The data set contains 13 point defects in crystals that contain arsenic. For each, the density of states near the Fermi level and distance to the site's neighbours were calculated with HSE06, using the unnamed code.

| crystal | crystal structure | defect | DOS within 0.4 eV of the Fermi level (states/eV per atom) | mean distance to neighbours (Å) |
|---|---|---|---|---|
| Cu3AsSe4 | I-42m | S-doped, cell of 32 atoms | 0.04 | 2.29 |
| Cu3AsS4 | I-42m | I-doped, cell of 32 atoms | 0.08 | 2.70 |
| Y4ScAs5 | I4/m | Ti-doped, cell of 40 atoms | 0.11 | 2.72 |
| In8As5N3 | I-4m2 | Ge-doped, cell of 32 atoms | 0.12 | 2.62 |
| CuAsS | Pnma | N-doped, cell of 24 atoms | 0.14 | 1.93 |
| BaCu4As2 | R-3m | Si-doped, cell of 28 atoms | 0.17 | 2.51 |
| BaCu6As2 | P4/mmm | Ge-doped, cell of 36 atoms | 0.20 | 2.45 |
| AlAs | NiAs type | Zn-doped, cell of 36 atoms | 0.21 | 2.65 |
| ZrHfSbAs | P6_3mc | Ti-doped, cell of 32 atoms | 0.24 | 2.74 |
| In7Sb2As5 | C2/m | Sn-doped, cell of 28 atoms | 0.42 | 3.04 |
| InAs | rock salt | Pb-doped, cell of 32 atoms | 0.48 | 2.95 |
| ZrPdAs | P-62m | Hf-doped, cell of 27 atoms | 0.49 | 2.93 |
| Ti4As3 | I-43d | Sc-doped, cell of 28 atoms | 0.54 | 2.78 |

Within the table, the distance to the site's neighbours is largest for Sn-doped In7Sb2As5, at 3.04 Å, and smallest for N-doped CuAsS, at 1.93 Å. Across the table, the density of states near the Fermi level mostly rises with the distance to the site's neighbours, though not in every case. One case that departs from this is I-doped Cu3AsS4, whose distance to the site's neighbours of 2.70 Å exceeds the 2.45 Å of Ge-doped BaCu6As2, while its density of states near the Fermi level of 0.08 states/eV per atom is lower than the 0.20 states/eV per atom of Ge-doped BaCu6As2. Ti-doped Y4ScAs5 and Si-doped BaCu4As2 also do not follow the tendency. The distance to the site's neighbours of Ti-doped Y4ScAs5 is 2.72 Å and that of Si-doped BaCu4As2 is 2.51 Å, so Ti-doped Y4ScAs5 has the larger distance to the site's neighbours. Its density of states near the Fermi level, however, is 0.11 states/eV per atom, which is lower than the 0.17 states/eV per atom of Si-doped BaCu4As2. A similar distance to the site's neighbours does not imply a similar density of states near the Fermi level: Ti-doped ZrHfSbAs (2.74 Å, 0.24 states/eV per atom) and Sc-doped Ti4As3 (2.78 Å, 0.54 states/eV per atom) are an example. The mean distance to the site's neighbours is 2.38 Å for the 5 crystals that contain copper and 2.80 Å for the rest of the table.